**Calculated ionisation energy, electron affinity and minimum direct gap of films with (11-20) faces that contain oxygen**

For 6 films with (11-20) faces that contain oxygen, the ionisation energy, electron affinity and minimum direct gap were calculated with HSE06@PBE, using GPAW 26.7.0, and are collected in the table below. The geometry of each crystal was taken from a previous relaxation with r2SCAN.

\begin{tabular}{lrrrrr}
\hline
crystal & crystal structure & film & ionisation energy (eV) & electron affinity (eV) & minimum direct gap (eV) \\
\hline
LuYO3(11-20) & P3m1 & 7.3 Å & 5.8 & 1.514 & 4.4 \\
Al2O3(11-20) & R3m & 6.0 Å & 8.0 & 2.130 & 5.9 \\
MgZnO2(11-20) & P3m1 & 4.9 Å & 7.1 & 3.136 & 3.9 \\
CdHClO(11-20) & P6\_3mc & 5.5 Å & 8.5 & 4.070 & 4.5 \\
GaAgO2(11-20) & R-3m & 7.5 Å & 6.2 & 4.274 & 1.9 \\
SrBi2O6(11-20) & P-31m & 5.6 Å & 8.4 & 5.949 & 2.5 \\
\hline
\end{tabular}

Of the crystals in the table, Al2O3(11-20) has the largest minimum direct gap (5.9 eV) and GaAgO2(11-20) has the smallest minimum direct gap (1.9 eV). On the whole, the minimum direct gap and the electron affinity move in opposite directions: where the minimum direct gap is larger, the electron affinity is mostly smaller. The trend does not hold for Al2O3(11-20) and LuYO3(11-20). Although Al2O3(11-20) has the larger minimum direct gap, 5.9 eV compared with 4.4 eV, its electron affinity of 2.130 eV is larger than that of LuYO3(11-20), 1.514 eV.